# Surface energy, ionisation energy and electron affinity of selected films that contain copper

We report the surface energy, ionisation energy and electron affinity of 7 films that contain copper. All values were obtained from r2SCAN calculations performed with VASP.

```
crystal           crystal structure    film  surface energy (J/m²)  ionisation energy (eV)  electron affinity (eV)
SrCaCu2P2(11-20)              P-3m1   8.0 Å                    1.1                     3.4                    2.50
SrCuSb(11-20)              P6_3/mmc   4.5 Å                    0.8                     3.9                    2.58
LaCuO2(11-20)                  R-3m   3.9 Å                    0.7                     4.2                    1.51
SrCu2O3(100)                   Cmmm   3.9 Å                    1.0                     4.5                    4.41
GaCuO2(11-20)                  R-3m   8.9 Å                    1.2                     4.8                    3.77
Cu2O(311)                     Pn-3m   7.6 Å                    1.3                     5.3                    5.22
CdCu2GeSe4(100)               I-42m  11.5 Å                    0.7                     5.8                    4.89
```

With some exceptions, the crystals with a higher ionisation energy also show a larger electron affinity. This tendency is not without exceptions. Although LaCuO2(11-20) has the higher ionisation energy (4.2 eV against 3.4 eV for SrCaCu2P2(11-20)), its electron affinity of 1.51 eV is smaller than that of SrCaCu2P2(11-20), 2.50 eV.